# Crystals that contain selenium: elastic constant C44, density and mean nearest-neighbour distance

Each row gives elastic constant C44, density and mean nearest-neighbour distance for one of 9 crystals that contain selenium. The values come from Stillinger-Weber calculations in LAMMPS 22 Jul 2025.

```
crystal,structure,C44 (GPa),density (g/cm³),mean nearest-neighbour distance (Å)
Cd2Hg6Te6SeS,R3m,16,7.518,2.6757
Zn3Cd2Te4Se,R3m,19,5.727,2.6399
Hg5Se2S3,R3m,20,7.947,2.5592
Hg4TeSe3,P-43m,21,8.217,2.6611
Zn4Hg2SeS5,P3m1,21,5.717,2.3863
Zn4CdTeSe4,R3m,23,5.481,2.4997
ZnSe,P6_3mc,25,5.263,2.4546
ZnSe,zinc blende,30,5.263,2.4547
Cd4HgSe2S3,R3m,31,5.771,2.5467
```

In most cases, the crystal with the higher density also has the larger mean nearest-neighbour distance. The tendency does not hold for Zn4Hg2SeS5 and ZnSe (zinc blende). Here Zn4Hg2SeS5 has the higher density, 5.717 g/cm³ against 5.263 g/cm³, but a smaller mean nearest-neighbour distance, 2.3863 Å against 2.4547 Å. Averaged over the 5 crystals that contain zinc, the density is 5.490 g/cm³. Over the remaining crystals it is 7.363 g/cm³.